Computed defect formation energy and maximum shift of a host atom of nitrogen vacancies

The following table collects the calculated defect formation energy and maximum shift of a host atom of 7 nitrogen vacancies. The calculations were carried out in UPET 0.3.1 at the PET-OMat-S level.

| crystal | crystal structure | defect | defect formation energy (eV) | max. shift of a host atom (Å) |
|---|---|---|---|---|
| WMoN2 | P3m1 | N vacancy (site 1 of 4), cell of 31 atoms | 1.18 | 0.045 |
| GaInN2 | P3m1 | N vacancy (next to 3 Ga and 1 In), cell of 35 atoms | 1.97 | 0.343 |
| Ga6PN5 | P3m1 | N vacancy (site 1 of 5), cell of 35 atoms | 3.09 | 0.082 |
| YSc4N5 | R-3m | N vacancy (site 3 of 3), cell of 29 atoms | 3.20 | 0.116 |
| ZrHfN2 | I4_1/amd | N vacancy, cell of 31 atoms | 3.35 | 0.054 |
| AlB4P2N3 | Cm | N vacancy (site 2 of 3), cell of 29 atoms | 4.20 | 1.323 |
| Al3InN4 | P3m1 | N vacancy (site 3 of 4), cell of 31 atoms | 4.48 | 0.043 |

The largest maximum shift of a host atom in the table belongs to the N vacancy in AlB4P2N3, with 1.323 Å, and the smallest to the N vacancy in Al3InN4, with 0.043 Å. The defect formation energy gives no reliable indication of the maximum shift of a host atom in this set.

The energies listed are those of neutral defects, referred to the pure elements for the atoms added or removed.